I used VASP 6.6.1 with PBE to calculate the change in volume per atom, distance to the site's neighbours and maximum gap near the Fermi level of 9 barium-doped crystals. The table collects the results.

```
crystal     crystal structure                      defect  change in volume (%)  mean distance to neighbours (Å)  max. gap near the Fermi level (eV)
Cs2TeCl6                Fm-3m  Ba-doped, cell of 36 atoms                  −4.0                             3.55                               2.599
Cs2SnCl6                Fm-3m  Ba-doped, cell of 36 atoms                  −3.5                             3.53                               2.658
KNbSO2                   P4mm  Ba-doped, cell of 30 atoms                  −0.1                             2.96                               1.825
Rb2CaSnCl6                 R3  Ba-doped, cell of 30 atoms                   0.4                             3.19                               2.539
TiSnPb2O6                P4mm  Ba-doped, cell of 40 atoms                   0.5                             2.79                               1.123
ZrFe2PbO6                  R3  Ba-doped, cell of 40 atoms                   0.8                             2.68                               0.853
SrHfO3                   Imma  Ba-doped, cell of 30 atoms                   1.0                             2.77                               3.968
K2CaC2O6                 R-3m  Ba-doped, cell of 44 atoms                   1.3                             2.95                               4.267
LuY3O6                     R3  Ba-doped, cell of 30 atoms                   3.0                             2.70                               4.216
```

- In most pairs of crystals, the one with the larger distance to the site's neighbours has the smaller change in volume per atom.
- I note Ba-doped K2CaC2O6 and Ba-doped ZrFe2PbO6 as one departure from the rule. The distance to the site's neighbours of Ba-doped K2CaC2O6 (2.95 Å) is larger than that of Ba-doped ZrFe2PbO6 (2.68 Å), and still its change in volume per atom, 1.3 %, is larger than 0.8 %.
- Of the crystals listed, Ba-doped Cs2TeCl6 has the largest distance to the site's neighbours (3.55 Å) and Ba-doped ZrFe2PbO6 the smallest distance to the site's neighbours (2.68 Å).
- For the crystals that contain chlorine, 3 in all, the distance to the site's neighbours averages 3.42 Å, while the others average 2.81 Å.